### Calculated formation energy, mean nearest-neighbour distance and density of crystals that contain silicon

The table lists the formation energy, mean nearest-neighbour distance and density of 8 crystals that contain silicon, calculated with MACE-MPA-0 in MACE 0.3.16. Unlike the other columns, the mean atomic mass was not calculated but taken from the formula.

| crystal | formation energy (eV/atom) | mean nearest-neighbour distance (Å) | density (g/cm³) | mean atomic mass (u) |
|---|---|---|---|---|
| HfSi3O8 (Immm) | -2.881 | 1.8168 | 5.9 | 32.56 |
| HfCdSi2O7 (C2) | -2.881 | 1.7327 | 5.5 | 41.73 |
| SiGeN2O (Cc) | -1.187 | 1.7067 | 3.6 | 28.95 |
| ZrNi2Si2 (I4/mmm) | -0.828 | 2.3946 | 6.4 | 52.96 |
| NiPdPt2Si2 (P-4m2) | -0.637 | 2.4289 | 11.3 | 101.91 |
| YMnSi (P4/nmm) | -0.613 | 2.6093 | 5.1 | 57.31 |
| Ni8Si7Ge (Cm) | -0.483 | 2.2919 | 6.2 | 46.17 |
| Si3Ge2Sn5 (R3m) | 0.113 | 2.5480 | 4.9 | 82.31 |

There is a tendency for the formation energy to be higher where the mean nearest-neighbour distance is larger. A departure from this pattern appears for NiPdPt2Si2 and Ni8Si7Ge. The mean nearest-neighbour distance is larger for NiPdPt2Si2 (2.4289 Å) than for Ni8Si7Ge (2.2919 Å), yet the formation energy is lower for NiPdPt2Si2 (-0.637 eV/atom) than for Ni8Si7Ge (-0.483 eV/atom).